In this exercise we work with 9 films that contain oxygen, whose band gap, electron affinity and ionisation energy were computed at the RPBE level in VASP. Before these calculations, all structures were relaxed with a different method, PBEsol.

| crystal | crystal structure | film | band gap (eV) | electron affinity (eV) | ionisation energy (eV) |
|---|---|---|---|---|---|
| SiO2(0001) | P3_221 | 7.3 Å | 3.8 | 4.62 | 8.38 |
| SiGeO4(001) | P2_1 | 21.1 Å | 2.8 | 5.15 | 7.91 |
| Zr2Hf3O10(001) | – | 8 Å, Zr at the surface | 3.0 | 1.87 | 4.89 |
| HfO2(010) | P2_1/c | 5.2 Å | 1.8 | 1.89 | 3.69 |
| MgO(10-10) | P6_3/mmc | 15.1 Å | 3.2 | 1.89 | 5.05 |
| ZrHfO4(110) | I4_1/a | 7.1 Å | 3.6 | 2.03 | 5.63 |
| Mg3ZnO4(010) | C2/m | 4.5 Å | 0.7 | 3.36 | 4.07 |
| SnO2(001) | Pa-3 | 7.7 Å | 0.8 | 6.21 | 7.05 |
| Ta2O5(010) | Cmmm | 13.0 Å | 1.0 | 4.44 | 5.43 |

If the rows are compared pairwise, the one with the higher ionisation energy usually also has the larger electron affinity. Compare SiO2(0001) with SnO2(001). With 8.38 eV against 7.05 eV, SiO2(0001) has the higher ionisation energy, and still its electron affinity is smaller: 4.62 eV against 6.21 eV. Likewise, compare MgO(10-10) with Mg3ZnO4(010). The ionisation energy of MgO(10-10) is higher (5.05 eV versus 4.07 eV), and still its electron affinity of 1.89 eV is smaller than that of Mg3ZnO4(010), which is 3.36 eV. Splitting the table helps. For the 3 crystals that contain hafnium, the mean ionisation energy is 4.74 eV, and for the remaining ones it is 6.32 eV.